Computed elastic constant C11, elastic constant C44 and maximum zone-centre phonon frequency without LO shift for crystals that contain nitrogen

Here we look at 8 crystals that contain nitrogen. For each one, PET-OMat-S calculations in UPET 0.3.1 gave the elastic constant C11, elastic constant C44 and maximum zone-centre phonon frequency without LO shift shown in the table.

| crystal | structure | C11 (GPa) | C44 (GPa) | max. phonon at Γ, no LO shift (cm⁻¹) |
|---|---|---|---|---|
| Y2Sc4GaN7 | R3m | 340.86 | 86.92 | 622.70 |
| Y4AlInN6 | P3m1 | 171.42 | 48.65 | 723.88 |
| BaLi4N2 | I4_1/amd | 127.76 | 3.53 | 641.25 |
| Y4TaN5 | I4 | 347.51 | 112.38 | 501.71 |
| ZrNb4N5 | R-3m | 380.25 | 152.50 | 509.37 |
| TiNb4CN4 | R3m | 423.77 | 145.62 | 653.49 |
| InN | rock salt | 232.45 | 116.87 | 256.81 |
| Zr8N5 | P-4m2 | 305.86 | 80.13 | 528.48 |

Among these crystals, BaLi4N2 has the lowest elastic constant C44 (3.53 GPa) and ZrNb4N5 the highest (152.50 GPa). In most cases a crystal with a higher elastic constant C11 than another also has a higher elastic constant C44. One pair that goes against it is Y2Sc4GaN7 (elastic constant C11 340.86 GPa, elastic constant C44 86.92 GPa) and InN (elastic constant C11 232.45 GPa, elastic constant C44 116.87 GPa). Y2Sc4GaN7 has the higher elastic constant C11, yet its elastic constant C44 is lower. Whether all of these crystals can be made is beyond what such calculations show, and some are only known on paper.